We ran WC calculations in GPAW 26.7.0 for 11 films with (001) faces. The table shows the resulting ionisation energy, band gap and electron affinity. The structures used here come from an earlier relaxation with PBE, which is another method.

```
crystal       crystal structure                   film  ionisation energy (eV)  band gap (eV)  electron affinity (eV)
PbSe(001)             rock salt                 12.4 Å                   4.594          0.925                   3.669
Si(001)                 diamond       13.7 Å, H-capped                   4.910          0.944                   3.966
BiS2(001)                  C2/m                  4.4 Å                   5.418          1.437                   3.982
MgTi2O5(001)               Cmcm                  5.1 Å                   6.062          2.591                   3.470
LiAlO2(001)            P4_12_12                  6.3 Å                   6.338          3.822                   2.517
MgSiO3(001)                   –  7 Å, O at the surface                   6.694          3.287                   3.407
TaAlO4(001)                C2/m                  6.2 Å                   6.876          4.259                   2.617
NbAlO4(001)                C2/m                 18.7 Å                   7.005          2.986                   4.019
BiF3(001)                  Pnma                  7.6 Å                   7.335          4.261                   3.074
SiO2(001)              P4_12_12                  8.9 Å                   7.877          3.970                   3.907
MgF2(001)                rutile                  6.2 Å                   8.309          6.286                   2.024
```

PbSe(001) has the smallest band gap of all entries. MgF2(001) has the largest band gap. Crystals with a larger band gap tend to have a higher ionisation energy as well. Not all crystals follow it. LiAlO2(001) has a larger band gap than NbAlO4(001), 3.822 eV versus 2.986 eV. Its ionisation energy, however, is lower: 6.338 eV versus 7.005 eV.